### Table of density, band gap and volume per atom for crystals that contain gallium

This table gives density, band gap and volume per atom for 8 crystals that contain gallium. None of these values are measured. They come from r2SCAN calculations carried out in GPAW. The mean atomic mass in the table is not a result of the calculations. It follows directly from the formula.

```
crystal     structure  density (g/cm³)  band gap (eV)  volume per atom (Å³)  mean atomic mass (u)
ScGaN2         P4/mmm             5.62          0.000                10.537                    36
AlGa2Co3       P4/mmm             8.26          0.000                11.505                    57
Ga3Rh      Cu3Au type             8.75          0.000                14.802                    78
HfGaNi          P-62m            11.17          0.000                15.211                   102
Ga2PN              Pm             4.85          0.000                15.783                    46
Ti2Ga        P6_3/mmc             5.73          0.000                15.985                    55
Ga4Ag            Ccce             6.95          0.000                18.490                    77
AlGa2SbP2       I-4m2             4.20          0.924                23.047                    58
```

Crystals with a higher mean atomic mass mostly have a higher density as well, though this is a tendency and not a strict rule. Compare AlGa2SbP2 with ScGaN2. Although AlGa2SbP2 has the higher mean atomic mass (58 u versus 36 u), its density of 4.20 g/cm³ is lower than the 5.62 g/cm³ of ScGaN2. AlGa2SbP2 has the heavier atoms, yet it is the less dense of the two. This is because its volume per atom is larger, 23.047 Å³ compared with 10.537 Å³ for ScGaN2, which more than offsets the higher mass. The density is highest for HfGaNi (11.17 g/cm³) and lowest for AlGa2SbP2 (4.20 g/cm³). With mean atomic masses of 57 u and 58 u, AlGa2Co3 and AlGa2SbP2 are hardly different in this respect. Their densities, 8.26 g/cm³ and 4.20 g/cm³, are clearly apart.